I have now computed volume per atom, elastic constant C44 and elastic constant C13 for 12 crystals of space group P-3m1 with SevenNet-0, running SevenNet 0.13.0, and the results are collected in the following table. Mean atomic masses follow from the formulas alone. They are not output of the calculations.

| crystal | volume per atom (Å³) | C44 (GPa) | C13 (GPa) | mean atomic mass (u) |
|---|---|---|---|---|
| HfMnIn2Si2 | 18.454 | 3 | 57.19 | 86.54 |
| Li2PtC2 | 14.296 | 12 | 34.55 | 46.60 |
| Ca2PbCl6 | 26.885 | 22 | 33.73 | 55.56 |
| Co2PdSi6 | 13.935 | 22 | 150.37 | 43.64 |
| Co2NiSn6 | 20.395 | 25 | 78.49 | 98.76 |
| Ti4W2CN | 13.311 | 47 | 150.63 | 73.15 |
| Ca3SeO2 | 17.854 | 48 | 35.60 | 38.53 |
| MnCr2As3 | 16.090 | 50 | 45.99 | 63.95 |
| Ti4Ru2CN | 12.857 | 56 | 211.41 | 52.45 |
| LaLuSc2O6 | 14.281 | 72 | 112.06 | 49.98 |
| HfNbN2 | 11.348 | 120 | 226.28 | 74.85 |
| Ti6C5N | 10.095 | 174 | 187.85 | 30.11 |

Of the crystals in the table, HfNbN2 has the highest elastic constant C13 (226.28 GPa) and Ca2PbCl6 the lowest elastic constant C13 (33.73 GPa). I see a general tendency for a higher elastic constant C13 to go with a smaller volume per atom. The trend does not hold for Co2NiSn6 and Li2PtC2. Although the elastic constant C13 of Co2NiSn6 is higher (78.49 GPa compared with 34.55 GPa), its volume per atom of 20.395 Å³ is larger than the 14.296 Å³ of Li2PtC2. I split the table: the mean elastic constant C13 is 194.04 GPa for the 4 crystals that contain nitrogen and 68.50 GPa for the remaining ones. I should add that these calculations say nothing about whether every one of these crystals can be made. Some exist only on paper.